The table gives effective electron mass and minimum direct gap for 9 crystals of four elements, calculated with PBE in GPAW. The structures used here were relaxed in advance at the PBEsol level. Mean atomic mass is not a calculated result. It follows from the formula.

| crystal | structure | mean atomic mass (u) | electron mass (mₑ) | minimum direct gap (eV) |
|---|---|---|---|---|
| CsNaPb2I6 | P4/mmm | 133 | 0.17 | 1.234 |
| Ba2HfTiO6 | Fm-3m | 60 | 0.64 | 2.476 |
| Sr2ZrPbO6 | I4/m | 57 | 0.39 | 2.450 |
| BaHfAl2O6 | R32 | 47 | 0.55 | 3.299 |
| CaLa2TiO6 | P2_1/c | 46 | 1.75 | 3.389 |
| Na5InSe2S2 | P2_1 | 45 | 0.25 | 1.796 |
| Na2NbBiO6 | R3 | 44 | 0.49 | 1.638 |
| BaCa2Ti3O9 | Cmmm | 34 | 0.57 | 2.114 |
| Sc3Al2InN6 | P3m1 | 32 | 0.42 | 1.397 |

The tendency is for the effective electron mass to be larger in crystals whose minimum direct gap is larger. Sr2ZrPbO6 and Na2NbBiO6 are an exception. The minimum direct gap of Sr2ZrPbO6, 2.450 eV, exceeds that of Na2NbBiO6, 1.638 eV, yet the effective electron mass of Sr2ZrPbO6 is smaller: 0.39 mₑ against 0.49 mₑ. The same holds for Na5InSe2S2 compared with Sc3Al2InN6. The minimum direct gap of Na5InSe2S2, 1.796 eV, is larger than the 1.397 eV of Sc3Al2InN6, yet its effective electron mass, 0.25 mₑ, is smaller than 0.42 mₑ. The 3 crystals that contain titanium have a mean effective electron mass of 0.99 mₑ. The others average 0.38 mₑ.